### Calculated elastic constant C44, elastic constant C33 and minimum optical phonon frequency for crystals of two elements

In this example, VASP and PBEsol were used to calculate the elastic constant C44, elastic constant C33 and minimum optical phonon frequency for 13 crystals of two elements, and the results are collected in the table below.

```
crystal	C44 (GPa)	C33 (GPa)	min. optical phonon at Γ (cm⁻¹)
MoP (I4_1md)	111	327	154.2
SiC (P-6m2)	103	534	161.4
VIr (P4/mmm)	166	442	178.0
NbTe4 (P4/mcc)	12	81	37.0
V3Ni2 (I4/mmm)	104	386	114.9
Co2Mo (P6_3/mmc)	105	528	71.9
Mg3As2 (P-3m1)	27	94	108.4
Si5Sn (P3m1)	44	168	65.6
Hf2Rh (I4/mcm)	1	169	72.5
ZrAg (P4/nmm)	78	163	128.7
ThZn2 (P6/mmm)	42	88	109.6
WAs2 (I4/mcm)	77	256	99.2
Mn2B (I4/mcm)	235	542	242.6
```

A quick scan shows that the minimum optical phonon frequency ranges from 37.0 cm⁻¹ for NbTe4 up to 242.6 cm⁻¹ for Mn2B. One trend stands out: when the elastic constant C44 is higher, the minimum optical phonon frequency is in most cases higher too. Looking closely, Co2Mo and ThZn2 do not fit the pattern. The elastic constant C44 is 105 GPa for Co2Mo and 42 GPa for ThZn2, while the minimum optical phonon frequency is 71.9 cm⁻¹ for Co2Mo and 109.6 cm⁻¹ for ThZn2, so the minimum optical phonon frequency of Co2Mo is lower.